Here we collect 11 crystals of space group P3m1 and list their elastic constant C11, elastic constant C13 and longitudinal speed of sound. All values were calculated with PET-MAD-S 1.6, using UPET 0.3.1.

```
crystal     C11 (GPa)  C13 (GPa)  longitudinal speed of sound (km/s)
SiC             459.8       37.3                               11.54
HfTiVN3         415.8      166.5                                7.02
NbGaN2          330.5      135.1                                7.11
Sn5PbC6         239.0       45.0                                5.57
ZnSnAs2         105.6       22.7                                4.19
GaIn2SbAs2       88.5       30.5                                3.94
GaInSb2          79.7       21.4                                3.73
CdHg2S3          77.9       42.5                                3.33
Pb3TeSeS         76.7       37.4                                3.15
Zn2HgTe2Se       74.0       29.9                                3.38
Cd6TeSe3S2       71.5       35.7                                3.62
```

As a rule, the crystals with a higher longitudinal speed of sound also have a higher elastic constant C11, though the rule is not strict. Cd6TeSe3S2 and CdHg2S3 run against this: Cd6TeSe3S2 has the higher longitudinal speed of sound (3.62 km/s against 3.33 km/s), yet its elastic constant C11 is lower (71.5 GPa against 77.9 GPa).